This table covers 14 films that contain nitrogen. The columns give mean nearest-neighbour distance and surface energy, calculated with PBE in the unnamed code.

| crystal | crystal structure | film | mean nearest-neighbour distance (Å) | surface energy (J/m²) |
|---|---|---|---|---|
| Au4N3F3(100) | C2 | 9.0 Å | 1.98 | 0.455 |
| Ba3SbN(11-20) | P6_3/mmc | 11.4 Å | 2.85 | 0.476 |
| ZnGeN2(11-20) | R3m | 8.1 Å | 1.86 | 1.095 |
| ScN(001) | rock salt | 11.3 Å | 2.20 | 1.175 |
| Hf3CN2(110) | I4/mmm | 9.2 Å | 2.20 | 1.493 |
| Sn3N4(0001) | P6_3/m | 8.7 Å | 2.03 | 1.519 |
| WMoN2(100) | Imm2 | 5.7 Å | 2.09 | 1.759 |
| ZrHfN2(001) | Pmmn | 11.0 Å | 2.25 | 2.003 |
| AlN(110) | zinc blende | 9.3 Å | 1.86 | 2.223 |
| HfTiN2(001) | Pmmn | 10.5 Å | 2.17 | 2.302 |
| VMoN2(10-10) | P6_3/mmc | 4.8 Å | 2.02 | 2.317 |
| ZrHf2Ta3N6(10-10) | P-62m | 9.2 Å | 2.14 | 2.351 |
| TaNb2N3(010) | Amm2 | 8.9 Å | 2.16 | 2.933 |
| Hf2CN(010) | C2/m | 8.1 Å | 2.20 | 3.150 |

In this table, the mean nearest-neighbour distance does not follow the surface energy in any clear way. The surface energy is highest for Hf2CN(010) (3.150 J/m²) and lowest for Au4N3F3(100) (0.455 J/m²).